This entry covers 6 crystals of space group P3m1 that contain nitrogen. Their densities of states near the Fermi level come from PBEsol calculations run in ABINIT. Before these calculations, all structures had been relaxed with PBE. Keep in mind that the mean atomic mass comes straight from the formula, not from the calculations.

| crystal | DOS within 0.2 eV of the Fermi level (states/eV per atom) | mean atomic mass (u) |
|---|---|---|
| HfPbSbN | 0.424 | 130.4 |
| NbMoCN | 0.190 | 53.7 |
| NbWCN | 0.139 | 75.7 |
| ZrPbSbN | 0.447 | 108.5 |
| NbCrCN | 0.235 | 42.7 |
| Al2AsN | 0.113 | 35.7 |

Crystals with a higher density of states near the Fermi level mostly have a higher mean atomic mass as well. NbCrCN and NbWCN go against this: NbCrCN has a density of states near the Fermi level of 0.235 states/eV per atom and NbWCN one of 0.139 states/eV per atom, but the mean atomic mass is 42.7 u for NbCrCN and 75.7 u for NbWCN, so that of NbCrCN is lower. ZrPbSbN has the highest density of states near the Fermi level in the table, at 0.447 states/eV per atom, and Al2AsN the lowest, at 0.113 states/eV per atom. Averaged over the 3 crystals that contain niobium, the density of states near the Fermi level is 0.188 states/eV per atom. For the rest it is 0.328 states/eV per atom.

These results do not settle whether each crystal can be made in practice, and some of the crystals are purely hypothetical.